Listed below are 9 crystals that contain cadmium with their band gap, density and mean nearest-neighbour distance. These are calculated values, obtained with PBEsol in GPAW 26.7.0. The mean atomic mass in the table is not a result of the calculations. It follows directly from the formula. Whether each of these crystals can be made is not something these calculations reveal, and a number of them exist only on paper.

```
crystal,band gap (eV),mean atomic mass (u),density (g/cm³),mean nearest-neighbour distance (Å)
Ba3CdSiGe4 (Cm),0.0,94,5.8,2.817
Cd2SiGeAs4 (I-4),0.1,78,5.3,2.444
HfZnCdPd (Pmmm),0.0,116,11.1,2.797
Li6CdCl8 (Fm-3m),4.1,29,2.7,2.574
CdSnSe2 (R3m),0.5,97,5.1,2.685
CdSnS2 (P4/mmm),0.0,74,5.7,2.773
CsCdI2Br (Pmm2),1.2,116,5.1,3.061
Zn2CdS3 (Imm2),1.6,57,4.5,2.350
K2CdCl2F2 (I4/mmm),3.5,43,2.8,2.356
```

Crystals with a higher density tend, on the whole, to have a smaller band gap.